## Lattice parameter c, formation energy and volume per atom of crystals of space group Pmn2_1 that contain nitrogen

We calculated the lattice parameter c, formation energy and volume per atom of 6 crystals of space group Pmn2_1 that contain nitrogen with PBE, using GPAW. The results are listed below. The mean atomic mass was obtained from the formula and is not an output of the runs. The calculated densities are probably slightly too low, because PBE usually gives slightly larger volumes than measured.

```
crystal    c (Å)  mean atomic mass (u)  formation energy (eV/atom)  volume per atom (Å³)
FeCoN       4.63                 42.93                      0.0820                  9.41
ZrTiN       5.20                 51.03                     -1.2328                 14.28
Hf2TiNbN4   5.30                 69.22                     -1.4806                 11.01
HfNF        5.07                 70.50                     -2.3800                 14.00
In2AsN      6.36                 79.64                      0.1033                 21.67
HfTiN       5.12                 80.12                     -1.2145                 14.05
```

Of all entries, In2AsN has the largest volume per atom (21.67 Å³) and FeCoN the smallest volume per atom (9.41 Å³). Compared pair by pair, the crystal whose volume per atom is larger usually has the larger lattice parameter c too. HfTiN and Hf2TiNbN4 run counter to this tendency. The volume per atom of HfTiN (14.05 Å³) exceeds that of Hf2TiNbN4 (11.01 Å³), whereas the lattice parameter c of HfTiN (5.12 Å) is smaller than that of Hf2TiNbN4 (5.30 Å).